The table lists band gap, electron affinity, ionisation energy and surface energy relative to the bulk and H2 for 8 films that contain germanium, calculated with r2SCAN in GPAW.

```
crystal        crystal structure              film  band gap (eV)  electron affinity (eV)  ionisation energy (eV)  surface energy against bulk and H2 (J/m²)
Si5Ge(100)                  Imm2   5.8 Å, H-capped           1.69                     3.2                     4.9                                       0.18
SiGe2(001)                  C2/c   6.5 Å, H-capped           1.44                     3.4                     4.8                                       0.23
SiGe(0001)                 P-6m2   6.5 Å, H-capped           1.29                     3.5                     4.7                                       0.29
GeSn(100)                   Pmna   8.6 Å, H-capped           0.86                     3.7                     4.6                                       0.33
SiGe3(11-20)                 R3m   9.9 Å, H-capped           1.24                     3.3                     4.6                                       0.31
Ge3Sn(10-10)               P-3m1   7.2 Å, H-capped           0.84                     3.7                     4.5                                       0.31
Si2Ge3Sn(010)               Imm2   6.1 Å, H-capped           1.24                     3.1                     4.4                                       0.25
Si4GeSn(010)                Imm2  12.0 Å, H-capped           0.68                     3.6                     4.2                                       0.16
```

Of all entries, Si5Ge(100) shows the highest ionisation energy (4.9 eV) and Si4GeSn(010) the lowest (4.2 eV). Where the band gap is larger, the ionisation energy is usually higher too.

The tendency does not hold for Si2Ge3Sn(010) compared with GeSn(100). With band gap values of 1.24 eV and 0.86 eV, their ionisation energies are 4.4 eV and 4.6 eV, so the ionisation energy of Si2Ge3Sn(010) is lower. Separating the 4 crystals that contain tin from the others gives mean ionisation energies of 4.4 eV and 4.8 eV, respectively.